### Calculated mean nearest-neighbour distance and transverse speed of sound of crystals of space group P6/mmm

The table lists 9 crystals of space group P6/mmm with their mean nearest-neighbour distance and transverse speed of sound. All values were calculated with PBE in VASP 6.6.1.

```
crystal	mean nearest-neighbour distance (Å)	transverse speed of sound (km/s)
Hf	2.9514	2.142
SrAu2	2.9805	1.279
WS3	2.3456	3.080
TaB2	2.0079	4.060
HfBe5	2.2343	4.377
NaTl2	3.2764	0.735
NbB2	2.0184	5.486
ZnBe5	2.1976	5.420
WO3	1.9187	4.243
```

Among these crystals, the transverse speed of sound is highest for NbB2 (5.486 km/s). It is lowest for NaTl2 (0.735 km/s). A higher transverse speed of sound tends to go with a smaller mean nearest-neighbour distance. The rule does not hold for every pair. HfBe5 and TaB2 go against this tendency. HfBe5 has the higher transverse speed of sound of the two (4.377 km/s against 4.060 km/s). Yet its mean nearest-neighbour distance is larger (2.2343 Å against 2.0079 Å). Another exception is the pair of NbB2 and WO3. NbB2 has the higher transverse speed of sound, with 5.486 km/s against 4.243 km/s. Yet the mean nearest-neighbour distance of NbB2 is larger, with 2.0184 Å against 1.9187 Å.